**Exercise on sheets that contain zirconium: effective hole mass and ionisation energy**

Using SIESTA at the LDA level, we computed the effective hole mass and ionisation energy of 7 sheets that contain zirconium. The table collects these results.

| crystal | form | hole mass (mₑ) | ionisation energy (eV) |
|---|---|---|---|
| ZrHf2S6 | 2 layers | 0.23 | 6.4 |
| ZrSn2S6 | 2 layers | 1.05 | 6.7 |
| Zr3TeSeS4 | single layer | 0.20 | 5.8 |
| ZrHfSe4 | single layer | 0.15 | 5.7 |
| ZrBrN | single layer | 0.44 | 6.3 |
| ZrIN | 2 layers | 0.27 | 5.8 |
| ZrS2 | 2 layers | 0.24 | 6.3 |

In most cases, the crystal with the larger effective hole mass also has the higher ionisation energy. A counterexample is found in ZrIN and ZrHf2S6: 0.27 mₑ against 0.23 mₑ in effective hole mass, so ZrIN has the larger effective hole mass, but 5.8 eV against 6.4 eV in ionisation energy, so its ionisation energy is lower.